### Crystals that contain aluminium: bulk modulus and elastic constant C44

The bulk modulus and elastic constant C44 given here for 11 crystals that contain aluminium come from PET-MAD-S 1.6 calculations in UPET.

| crystal | bulk modulus (GPa) | C44 (GPa) |
|---|---|---|
| VZn2Al (P4/mmm) | 119.5 | 96.9 |
| Al2GaAs2N (P3m1) | 89.9 | 41.1 |
| Al6CuPt2 (P-3m1) | 114.1 | 42.5 |
| ScAl2GaN4 (P-42m) | 181.4 | 126.6 |
| Al5AgTe8 (F-43m) | 55.2 | 33.1 |
| AlSb (rock salt) | 57.3 | 10.2 |
| Al3InSb4 (P-4m2) | 48.8 | 32.3 |
| Al5InN6 (P4/mmm) | 241.1 | 232.1 |
| AlCuSn2P4 (I-4) | 70.9 | 49.4 |
| Al3GaPd4 (R3) | 140.4 | 63.1 |
| Al2Cu (antifluorite) | 101.4 | 75.6 |

Where the bulk modulus is higher, the elastic constant C44 is mostly higher as well. Al2GaAs2N and AlCuSn2P4 run against the tendency. Al2GaAs2N has the higher bulk modulus, 89.9 GPa against 70.9 GPa, yet the lower elastic constant C44, 41.1 GPa against 49.4 GPa. Of these crystals, Al5InN6 has the highest bulk modulus, at 241.1 GPa, and Al3InSb4 the lowest bulk modulus, at 48.8 GPa.